### Point defects in crystals that contain oxygen: calculated density of states near the Fermi level and substitution energy

The table lists the density of states near the Fermi level and substitution energy of 8 point defects in crystals that contain oxygen. All values were calculated with LDA in Quantum ESPRESSO.

| crystal | crystal structure | defect | DOS within 0.4 eV of the Fermi level (states/eV per atom) | substitution energy (eV) |
|---|---|---|---|---|
| LiInO | Cmmm | Mg-doped, −0.8% biaxial strain in the (110) plane, cell of 24 atoms | 0.164 | -1.132 |
| LiInTeO | Pmm2 | Ga-doped, cell of 32 atoms | 0.212 | -0.539 |
| TiMnIn2O6 | P-6m2 | Pb-doped, cell of 30 atoms | 0.215 | 0.546 |
| SrNbO3 | P4/mbm | F-doped, cell of 30 atoms | 0.257 | 1.145 |
| TiNbPb2O6 | P4/mmm | V-doped, cell of 40 atoms | 0.236 | 1.853 |
| BaNbO3 | P6_3/mmc | Cs-doped, cell of 30 atoms | 0.242 | 1.983 |
| VO2 | P4_2/mnm | Cl-doped, cell of 24 atoms | 0.666 | 2.647 |
| VMnO4 | Cmmm | Pt-doped, cell of 24 atoms | 0.462 | 3.450 |

At the top of the range in substitution energy stands Pt-doped VMnO4, with 3.450 eV. At the bottom stands Mg-doped LiInO, with -1.132 eV. The table shows a link between the two properties. A higher density of states near the Fermi level mostly comes with a higher substitution energy. The tendency fails for F-doped SrNbO3 and V-doped TiNbPb2O6. Of the two, F-doped SrNbO3 has the higher density of states near the Fermi level, with 0.257 states/eV per atom against 0.236 states/eV per atom. But the substitution energy of F-doped SrNbO3 is lower: 1.145 eV against 1.853 eV. The defects are neutral. Their energies are for atoms exchanged with the pure elements.